I ran PET-MAD-S 1.6 calculations in UPET 0.3.1 for 20 point defects in crystals that contain cadmium, and the table collects the resulting change in volume per atom, distance to the site's neighbours and substitution energy.

```
crystal      crystal structure                                                                defect  change in volume (%)  mean distance to neighbours (Å)  substitution energy (eV)
CdSnP2                     R3m                                            Sb-doped, cell of 28 atoms                 2.002                            2.693                      1.35
CdHgS2                     R3m                                            Ga-doped, cell of 28 atoms                -1.644                            2.328                     -0.10
Cd3SeS2                     Cm                                            As-doped, cell of 36 atoms                 0.171                            2.553                      2.03
ZnCdTe2                    R3m                                             I-doped, cell of 28 atoms                 0.870                            2.984                      0.16
ZnCdSn2O6                   R3                                            Sb-doped, cell of 40 atoms                 0.276                            2.016                      0.74
CdSnSe2                 P4/mmm                                            Ga-doped, cell of 32 atoms                 0.115                            3.052                      0.43
GaCd2CuS4                I-42m                                            Mg-doped, cell of 40 atoms                 1.321                            2.470                     -1.88
InCdSbS                    R3m                                            Cu-doped, cell of 28 atoms                -2.774                            2.470                      1.13
Mg2Cd4TeSe5               P3m1                                            Al-doped, cell of 48 atoms                -0.440                            2.520                      1.44
Li2CdSiGe2                 R3m                                            Zn-doped, cell of 24 atoms                 1.287                            2.943                      1.24
Cd7HgTe2Se6               Amm2                                            Cl-doped, cell of 32 atoms                 0.432                            2.841                     -0.20
Cd3HgSe2S2                Pmm2                                             P-doped, cell of 32 atoms                -0.615                            2.466                      1.47
MgCdSi2As4                 I-4                                            Sn-doped, cell of 40 atoms                 1.501                            2.646                      1.72
LiCd5O3F5                  R3m                                            In-doped, cell of 28 atoms                -1.866                            2.068                     -1.03
Cd2Hg2SeS3                 R3m                                            Al-doped, cell of 32 atoms                -1.633                            2.353                     -1.99
MgZn3CdO5                  R3m                                            Al-doped, cell of 40 atoms                -2.450                            1.783                     -5.01
Cd3HgSe4                  P3m1                                            Al-doped, cell of 32 atoms                -1.167                            2.458                     -0.44
CdSn2Te2Se                P3m1                                            Cl-doped, cell of 24 atoms                 0.716                            3.098                     -0.51
ZnCdHgTe3                 P3m1  Bi-doped, −2.4% biaxial strain in the (0001) plane, cell of 24 atoms                 2.752                            3.012                      0.83
ZnCd3S4                  P-43m                                            Cu-doped, cell of 32 atoms                -2.035                            2.317                      1.50
```

The substitution energy tells me little about the distance to the site's neighbours here. The two do not seem to be related in any clear way. The defects are neutral, and their energies are for atoms exchanged with the pure elements.